**Calculated volume per atom, elastic constant C13 and elastic constant C11 of crystals that contain tellurium**

Below are 11 crystals that contain tellurium. The volume per atom, elastic constant C13 and elastic constant C11 in the table come from MACE-MPA-0 calculations run in MACE.

| crystal | volume per atom (Å³) | C13 (GPa) | C11 (GPa) |
|---|---|---|---|
| WMoTe2O12 (P4/mmm) | 14.091 | 16.90 | 478 |
| TiPbTeO2 (P4/mmm) | 18.956 | 6.33 | 178 |
| ZnBe3Te2S2 (R3m) | 20.264 | 34.36 | 112 |
| BaTeO4 (I4_1/a) | 17.962 | 38.98 | 93 |
| TaTe4 (P4/mcc) | 29.775 | 14.24 | 84 |
| CdHgTeS (P-4m2) | 31.558 | 32.79 | 61 |
| ZnCd2Te3 (P3m1) | 34.407 | 23.29 | 58 |
| Sc3CuTe2S3 (P-62m) | 33.200 | 31.01 | 53 |
| RbAuTe2 (P6_3/mmc) | 33.472 | 22.55 | 32 |
| Cs2K3NaTeO2 (P-4m2) | 36.076 | 12.23 | 31 |
| Na2Li2TeO (R-3m) | 20.920 | 25.90 | 0 |

There is a tendency for the elastic constant C11 to be lower where the volume per atom is larger. ZnCd2Te3 and Na2Li2TeO go against this: the volume per atom of ZnCd2Te3 is larger (34.407 Å³ against 20.920 Å³), yet its elastic constant C11 is higher (58 GPa against 0 GPa). Not all of these crystals are necessarily possible to make, and calculations like these cannot decide that. Some exist only on paper.